Worked example: distance to the site's neighbours and maximum atomic spin moment of point defects in crystals that contain nickel

The table below lists the distance to the site's neighbours and maximum atomic spin moment of 8 point defects in crystals that contain nickel, all calculated with PBEsol in VASP.

```
crystal      crystal structure                      defect  mean distance to neighbours (Å)  max. spin moment of an atom (μB)
FeNiB2                    Amm2                      25% Co                             2.11                               1.0
LaFeNi4                  P-6m2                    8.33% Co                             2.43                               2.5
CoNi3B2                   Fmm2                    16.7% Cu                             2.46                               0.4
Fe2CoNi                 P4/mmm                      25% Ga                             2.51                               2.4
FeNiPdPt                  Pmmm                    12.5% Co                             2.58                               3.1
Ti2Ni             antifluorite  Pt-doped, cell of 24 atoms                             2.60                               0.0
Al5Co2NiCu2               P4mm                      20% Si                             2.61                               0.5
KNiF3         cubic perovskite  Tl-doped, cell of 30 atoms                             2.85                               1.5
```

The largest maximum atomic spin moment in the table is that of FeNiPdPt with 12.5% Co, at 3.1 μB. At the other end stands Pt-doped Ti2Ni, with 0.0 μB. Comparing the distance to the site's neighbours and the maximum atomic spin moment column, we find no clear trend between them. Compare FeNiPdPt with 12.5% Co with Pt-doped Ti2Ni. Their distances to the site's neighbours are almost equal, 2.58 Å and 2.60 Å, while their maximum atomic spin moments differ clearly: 3.1 μB against 0.0 μB. The 4 crystals that contain iron have a mean maximum atomic spin moment of 2.2 μB. The others have a mean of 0.6 μB.